## The maximum zone-centre phonon frequency without LO shift and density of crystals of two elements

What follows is a set of 8 crystals of two elements, with the maximum zone-centre phonon frequency without LO shift and density of each worked out by calculation with MS2 in GPAW.

```
crystal             max. phonon at Γ, no LO shift (cm⁻¹)  density (g/cm³)
SiGe (Pmna)                                        513.2            3.914
SiGe (zinc blende)                                 428.6            3.906
SiSn (zinc blende)                                 358.8            4.501
NbMo (CsCl type)                                   259.3            9.515
CdTe (zinc blende)                                 138.5            5.829
AgI (rock salt)                                     63.7            7.026
TlCl (CsCl type)                                    50.7            7.259
TlI (CsCl type)                                     27.9            7.505
```

No crystal in the table has a density above that of NbMo, which comes to 9.515 g/cm³, and none falls below that of SiGe (zinc blende), at 3.906 g/cm³. As a loose trend, the density is lower in those crystals whose maximum zone-centre phonon frequency without LO shift is higher. One pair that breaks the pattern is NbMo and AgI. Although NbMo has a higher maximum zone-centre phonon frequency without LO shift (259.3 cm⁻¹, compared with 63.7 cm⁻¹ for AgI), its density is higher (9.515 g/cm³, compared with 7.026 g/cm³). Those 3 crystals that contain silicon come out at 4.107 g/cm³ for the mean density, and the remaining crystals at 7.427 g/cm³.